For 12 crystals that contain manganese, the following table gives the net spin moment per atom, density and volume per atom as calculated with r2SCAN in VASP 6.6.1.

\begin{tabular}{lrrrr}
\hline
crystal & structure & net moment per atom (μB) & density (g/cm³) & volume per atom (Å³) \\
\hline
MnZnS2 & P3m1 & 1.25 & 3.664 & 20.89 \\
Mn3Sn & Fm-3m & 2.75 & 7.240 & 16.26 \\
MnCoPdPt & Pmm2 & 1.70 & 12.240 & 14.09 \\
MnSe2O6 & P2\_1/c & 0.33 & 4.098 & 13.91 \\
BaMnO3 & P6\_3/mmc & 0.60 & 5.810 & 13.73 \\
Mn4Co8PbSb3 & Pm-3m & 1.44 & 9.742 & 13.46 \\
BaSrMn2O6 & P-3m1 & 0.60 & 5.441 & 13.15 \\
ZrMnO3 & R3c & 0.00 & 5.313 & 12.14 \\
La2MnNiO6 & Fm-3m & 0.50 & 7.100 & 11.40 \\
MnFeCo3Ni3 & P-4m2 & 1.75 & 8.581 & 11.22 \\
Mn2CrO4 & C2/c & 0.29 & 4.939 & 10.85 \\
MnCdO3 & I4/mcm & 0.60 & 6.961 & 10.27 \\
\hline
\end{tabular}

On the whole, crystals with a higher density also have a larger net spin moment per atom, though not every pair follows this. Not every crystal fits, though. La2MnNiO6 has a higher density than MnZnS2 (7.100 g/cm³ against 3.664 g/cm³), yet a smaller net spin moment per atom (0.50 μB against 1.25 μB).